**Computed values for titanium vacancies: maximum shift of a host atom, defect formation energy, density of states near the Fermi level and outward shift of the neighbours**

The table below lists the calculated maximum shift of a host atom, defect formation energy, density of states near the Fermi level and outward shift of the neighbours of 14 titanium vacancies, obtained with PBEsol in VASP.

```
crystal	crystal structure	defect	max. shift of a host atom (Å)	defect formation energy (eV)	DOS within 0.4 eV of the Fermi level (states/eV per atom)	mean outward shift of neighbours (Å)
TiWSi4	F222	Ti vacancy, cell of 35 atoms	0.151	3.17	0.319	-0.05
HfTiSi2	Pmn2_1	Ti vacancy, cell of 31 atoms	0.128	3.37	0.413	-0.08
ZrHfTiN3	P3m1	Ti vacancy, cell of 23 atoms	0.094	3.59	0.296	0.09
Ti2Mo2C3	R3m	Ti vacancy (site 2 of 2), cell of 27 atoms	0.094	3.86	0.486	-0.05
Ti2NbCN2	P3m1	Ti vacancy (next to 6 N), cell of 23 atoms	0.079	3.91	0.331	0.08
ZrTi3Si8	C222	Ti vacancy (10-fold site), cell of 35 atoms	0.126	4.13	0.408	-0.03
HfTiSi4	F222	Ti vacancy, cell of 35 atoms	0.092	4.35	0.380	-0.01
TiMo3N4	P6_3/mmc	Ti vacancy, cell of 31 atoms	0.088	4.43	0.435	0.04
Ti3NbC2	Imm2	Ti vacancy (site 3 of 3), cell of 23 atoms	0.076	4.81	0.628	0.03
TiRh3	Cu3Au type	Ti vacancy, cell of 31 atoms	0.025	5.12	0.968	-0.02
TiMoN2	Pmm2	Ti vacancy, cell of 31 atoms	0.149	5.34	0.269	0.10
TiTa2NbC4	P2/m	Ti vacancy, cell of 31 atoms	0.105	5.95	0.284	0.05
HfTiCN	R3m	Ti vacancy, cell of 27 atoms	0.125	5.95	0.197	0.11
Ti3NbO8	Cmmm	Ti vacancy (site 1 of 2), cell of 23 atoms	0.248	9.84	0.480	0.17
```

Of all entries, the Ti vacancy in Ti3NbO8 shows the highest defect formation energy, 9.84 eV, and the Ti vacancy in TiWSi4 the lowest, 3.17 eV. Broadly, crystals with a higher defect formation energy also tend to have a larger outward shift of the neighbours. Not every crystal follows this pattern. Compare the Ti vacancy in TiRh3 and the Ti vacancy in ZrHfTiN3, whose defect formation energy values are 5.12 eV and 3.59 eV, respectively. Although the defect formation energy of the Ti vacancy in TiRh3 is higher, its outward shift of the neighbours (-0.02 Å) is smaller than that of the Ti vacancy in ZrHfTiN3 (0.09 Å). Likewise, the defect formation energy of the Ti vacancy in Ti3NbC2 (4.81 eV) is higher than that of the Ti vacancy in Ti2NbCN2 (3.91 eV), even though the outward shift of the neighbours of the Ti vacancy in Ti3NbC2 is smaller: 0.03 Å against 0.08 Å. The defects are neutral, and their energies refer to atoms exchanged with the pure elements.